Computed surface energy and mean nearest-neighbour distance for films with (001) faces

For 10 films with (001) faces, we calculated the surface energy and mean nearest-neighbour distance. The calculations used MACE-MPA-0 and were carried out in MACE.

| crystal | crystal structure | film | surface energy (J/m²) | mean nearest-neighbour distance (Å) |
|---|---|---|---|---|
| NiPd(001) | C2/m | 17.3 Å | 1.735 | 2.53 |
| HfN(001) | rock salt | 18.0 Å | 1.385 | 2.23 |
| VNi2(001) | Immm | 11.4 Å | 2.640 | 2.50 |
| ZnSiO3(001) | C2/m | 5.5 Å | 0.776 | 1.78 |
| CsBr(001) | rock salt | 10.8 Å | 0.097 | 3.66 |
| Al2Si2O7(001) | C2/c | 13.2 Å | 1.350 | 1.65 |
| CrP(001) | Pnma | 8.9 Å | 1.970 | 2.31 |
| LuTaO4(001) | P2/c | 7.9 Å | 1.343 | 1.95 |
| LaMg2Ni(001) | Cmcm | 4.1 Å | 0.999 | 2.73 |
| Ga3Fe(001) | P4_2/mnm | 6.5 Å | 1.261 | 2.41 |

CsBr(001) has the largest mean nearest-neighbour distance in the table. The smallest belongs to Al2Si2O7(001). Sorting the crystals by mean nearest-neighbour distance does not sort them by surface energy in any recognisable way.